Here are 16 point defects in crystals that contain phosphorus, and for each one we've got the maximum shift of a host atom, outward shift of the neighbours and density of states near the Fermi level, computed with PBEsol using VASP 6.6.1.

| crystal | crystal structure | defect | max. shift of a host atom (Å) | mean outward shift of neighbours (Å) | DOS within 0.4 eV of the Fermi level (states/eV per atom) |
|---|---|---|---|---|---|
| Al4PN3 | Amm2 | N vacancy (site 1 of 2), cell of 31 atoms | 0.2 | 0.12 | 0.13 |
| Rh2P | antifluorite | Rh vacancy, cell of 23 atoms | 0.1 | 0.02 | 0.36 |
| AlB2PN2 | Imm2 | P vacancy, cell of 29 atoms | 0.5 | -0.30 | 0.12 |
| In2SbP | R3m | P-on-In antisite (next to 3 P and 1 Sb), cell of 28 atoms | 0.2 | -0.12 | 0.12 |
| MoP | NiAs type | Mo vacancy, +1% biaxial strain in the (0001) plane, cell of 35 atoms | 0.1 | -0.09 | 0.42 |
| NiMoP2 | P-3m1 | Ni-on-Mo antisite, +0.8% biaxial strain in the (0001) plane, cell of 36 atoms | 0.1 | -0.09 | 0.35 |
| Ta2AsP | Imm2 | P-on-As antisite, cell of 36 atoms | 0.0 | -0.05 | 0.19 |
| TiOsP | P-62m | Os vacancy, cell of 26 atoms | 0.2 | -0.03 | 0.61 |
| TiCu4As2P2 | P4/mmm | Ti vacancy, cell of 35 atoms | 1.1 | -0.07 | 0.40 |
| Au2PbP2 | Cmcm | P vacancy, cell of 29 atoms | 1.6 | -0.01 | 0.31 |
| ScAl2P3 | P-6m2 | Al-on-Sc antisite, cell of 24 atoms | 0.0 | -0.03 | 0.27 |
| BaPtP | P2_13 | P vacancy, cell of 23 atoms | 0.4 | 0.36 | 0.41 |
| Al2Ga2PN3 | P3m1 | Ga-on-Al antisite (next to 1 N), cell of 32 atoms | 0.0 | 0.02 | 0.06 |
| SrCo2P2 | I4/mmm | P-on-Co antisite, cell of 25 atoms | 0.4 | 0.08 | 0.64 |
| ZrTi3P2Te4 | – | P vacancy (next to 4 Ti and 2 Zr), sheet, cell of 19 atoms | 0.1 | 0.04 | 0.54 |
| Al4In2PN5 | P3m1 | In vacancy (4-fold site), cell of 35 atoms | 0.4 | 0.12 | 0.23 |

There's no obvious trend connecting outward shift of the neighbours with density of states near the Fermi level in these data. The highest density of states near the Fermi level in the table belongs to the P-on-Co antisite in SrCo2P2, at 0.64 states/eV per atom, and the lowest to the Ga-on-Al antisite in Al2Ga2PN3, at 0.06 states/eV per atom. Take the 4 crystals that contain nitrogen: mean density of states near the Fermi level 0.14 states/eV per atom. The others: mean density of states near the Fermi level 0.39 states/eV per atom.